Calculations with MACE-MPA-0, run in MACE, supply the formation energy and mean nearest-neighbour distance of the 8 crystals that contain indium in the table. Unlike the other columns, the mean atomic mass needs no calculation, since the formula fixes it.

| crystal | mean atomic mass (u) | formation energy (eV/atom) | mean nearest-neighbour distance (Å) |
|---|---|---|---|
| InSn2 (P2_1) | 117.4 | 0.04 | 3.06 |
| AlIn2P2N (Pm) | 55.4 | -0.23 | 2.24 |
| NaIn (CsCl type) | 68.9 | -0.08 | 3.30 |
| Al2GaInSe6 (Cm) | 71.2 | -0.65 | 2.46 |
| InAgPdRe (F-43m) | 128.8 | 0.52 | 2.81 |
| LaIn2Ni (Cmmm) | 106.8 | -0.44 | 2.79 |
| InCdCuO3 (P3m1) | 56.5 | -1.03 | 2.21 |
| Sc3Al2InN6 (Pmm2) | 32.3 | -1.25 | 2.13 |

The mean nearest-neighbour distance and the formation energy mostly rise together in this table. One exception involves NaIn and InAgPdRe. Although NaIn has the larger mean nearest-neighbour distance, with 3.30 Å against 2.81 Å, its formation energy of -0.08 eV/atom is lower than that of InAgPdRe, 0.52 eV/atom.

For AlIn2P2N the mean nearest-neighbour distance is 2.24 Å and for InCdCuO3 it is 2.21 Å, almost the same, but the formation energy reaches -0.23 eV/atom and -1.03 eV/atom respectively. Of all entries, NaIn shows the largest mean nearest-neighbour distance (3.30 Å), while Sc3Al2InN6 shows the smallest (2.13 Å).

Calculations like these do not establish that every crystal here can be made. Several exist only on paper.